Band gaps for a set of crystals of space group P2_1

For 11 crystals of space group P2_1, the band gaps were calculated with LDA, using Quantum ESPRESSO, and are given in the following table. Before these calculations, the structures were relaxed with PBEsol. The mean atomic mass is determined by the formula alone and requires no calculation. The calculations do not show which of these crystals can actually be prepared. Some have been described only theoretically.

| crystal | mean atomic mass (u) | band gap (eV) |
|---|---|---|
| Na3PSe2S2 | 40 | 1.339 |
| Al2CoCu | 44 | 0.000 |
| Pd2TeSeS2 | 81 | 0.000 |
| NbInS2O2 | 51 | 1.443 |
| SiGeO4 | 27 | 4.035 |
| CoNiSi2 | 43 | 0.000 |
| YNbO4 | 41 | 2.559 |
| CoPtSiGe | 89 | 0.000 |
| TaAlO4 | 45 | 2.900 |
| Cs2HgCl4 | 87 | 2.744 |
| HfSiO4 | 45 | 4.757 |

The 3 crystals that contain cobalt have a mean band gap of 0.000 eV. For the remaining crystals the mean is 2.472 eV. The band gap gives no reliable indication of the mean atomic mass in this set.